Crystals of space group R3 that contain sulfur: volume per atom and band gap

For 17 crystals of space group R3 that contain sulfur, the volume per atom and band gap were calculated with r2SCAN in VASP 6.6.1. The results are listed in the table below.

```
crystal     volume per atom (Å³)  band gap (eV)
Mg3Al2S6                    22.9          3.651
Li2ZrSO6                     9.2          3.429
Zn5CdSe4S2                  22.6          1.764
Al2Hg3S6                    24.5          1.501
AlGa2InS6                   18.9          1.490
Cd3SeS2                     26.6          1.366
Cd6Se5S                     28.3          1.152
InSnPS6                     20.9          0.995
Ag3SI                       23.6          0.955
SnBiPS6                     22.6          0.933
Cr4Se3S3                    18.6          0.388
Al2Cu3S6                    19.2          0.000
Ni4Sb3S5                    16.8          0.000
Hg3SeS2                     27.3          0.000
Ni4P3S5                     14.2          0.000
Co4Se7S                     15.9          0.000
Hg6Se5S                     29.1          0.000
```

No crystal in the table exceeds the volume per atom of Hg6Se5S, which is 29.1 Å³, and none falls below that of Li2ZrSO6, which is 9.2 Å³. The table shows no clear relation between volume per atom and band gap. Although the volume per atom of Mg3Al2S6 (22.9 Å³) is close to that of SnBiPS6 (22.6 Å³), the band gap of Mg3Al2S6 is 3.651 eV, clearly different from the 0.933 eV of SnBiPS6.